## Worked example: minimum optical phonon frequency, maximum zone-centre phonon frequency without LO shift and mean nearest-neighbour distance of crystals of space group P4/mmm

The minimum optical phonon frequency, maximum zone-centre phonon frequency without LO shift and mean nearest-neighbour distance of 8 crystals of space group P4/mmm appear in the table that follows. They come from calculations with PBEsol, carried out in GPAW.

\begin{tabular}{lrrr}
\hline
crystal & min. optical phonon at Γ (cm⁻¹) & max. phonon at Γ, no LO shift (cm⁻¹) & mean nearest-neighbour distance (Å) \\
\hline
TaVC2 & 203.6 & 699 & 2.1538 \\
Al2CoNi & 187.0 & 385 & 2.4691 \\
Sn2TeSe & -50.2 & 95 & 3.0603 \\
ScInN2 & 151.0 & 511 & 2.2733 \\
MgZnO2 & 183.4 & 499 & 2.1190 \\
TiVSi2 & 100.2 & 441 & 2.4688 \\
Ga2Cu & 71.8 & 246 & 2.5183 \\
Al2RhRu & 147.3 & 388 & 2.5796 \\
\hline
\end{tabular}

The mean nearest-neighbour distance is largest for Sn2TeSe (3.0603 Å) and smallest for MgZnO2 (2.1190 Å). The maximum zone-centre phonon frequency without LO shift and the mean nearest-neighbour distance broadly move in opposite directions: the crystals with a higher maximum zone-centre phonon frequency without LO shift are, for the most part, those with a smaller mean nearest-neighbour distance. This does not hold for every pair. Although the maximum zone-centre phonon frequency without LO shift of TaVC2 (699 cm⁻¹) is higher than that of MgZnO2 (499 cm⁻¹), the mean nearest-neighbour distance of TaVC2 is larger: 2.1538 Å against 2.1190 Å. Where a phonon frequency is listed as negative, it is in fact imaginary. Such a mode indicates that this form of the structure is unstable.